The table lists defect formation energy and outward shift of the neighbours for 9 point defects in crystals that contain indium, all calculated with PET-OMat-S in UPET.

```
crystal    crystal structure                                                             defect  defect formation energy (eV)  mean outward shift of neighbours (Å)
GaInN2                  P3m1                                       In vacancy, cell of 35 atoms                           5.8                                  0.08
AlGa2InO6                 R3                                Ga-on-In antisite, cell of 40 atoms                          -0.6                                 -0.11
In2AsP                   R3m                 As-on-In antisite (next to 4 As), cell of 32 atoms                           1.3                                 -0.04
MnInNi2              Heusler                                Ni-on-Mn antisite, cell of 32 atoms                           0.4                                  0.00
AlGaInN3                  Cm                N vacancy (next to 1 Ga and 3 In), cell of 35 atoms                           1.0                                 -0.10
InAgAu3                 P3m1  In-on-Au antisite (next to 3 Ag, 6 Au and 2 In), cell of 30 atoms                          -0.1                                  0.06
In4CuAg                 I422                                In-on-Cu antisite, cell of 24 atoms                           0.1                                  0.13
Sc3InN4                 Pmmm                          N vacancy (site 3 of 3), cell of 31 atoms                           2.2                                 -0.01
InTlSb4               P6/mmm                                Sb-on-Tl antisite, cell of 36 atoms                           0.8                                 -0.05
```

Across these crystals, defect formation energy and outward shift of the neighbours do not follow each other in any evident way. Looking down the outward shift of the neighbours column, the values run from -0.11 Å for the Ga-on-In antisite in AlGa2InO6 to 0.13 Å for the In-on-Cu antisite in In4CuAg. Defect energies are for neutral defects, with atoms exchanged with the pure elements.